The following table gives the calculated volume per atom, maximum atomic spin moment and formation energy of 8 crystals of space group C2 that contain iron. The calculations were carried out with PBE in VASP.

| crystal | volume per atom (Å³) | max. spin moment of an atom (μB) | formation energy (eV/atom) |
|---|---|---|---|
| Sr2AlFe2 | 24.9 | 2.2 | 0.28 |
| NaFeP2S7 | 24.1 | 1.0 | −0.38 |
| Ca2Fe2Ge | 20.6 | 2.0 | 0.02 |
| Mg3V5Fe | 15.9 | 1.8 | 0.46 |
| AlFeN2O8 | 11.4 | 3.9 | −0.65 |
| MnFe2Ni3P2 | 11.2 | 2.3 | −0.40 |
| Fe3Ni3P2 | 11.1 | 2.3 | −0.40 |
| Fe6BP | 10.5 | 2.3 | −0.28 |

A tendency is seen for the formation energy to decrease as the maximum atomic spin moment increases: crystals with a larger maximum atomic spin moment mostly show a lower formation energy. An exception is provided by Sr2AlFe2 and NaFeP2S7. The maximum atomic spin moment is larger for Sr2AlFe2, at 2.2 μB compared with 1.0 μB, yet the formation energy of Sr2AlFe2 is higher, at 0.28 eV/atom compared with −0.38 eV/atom.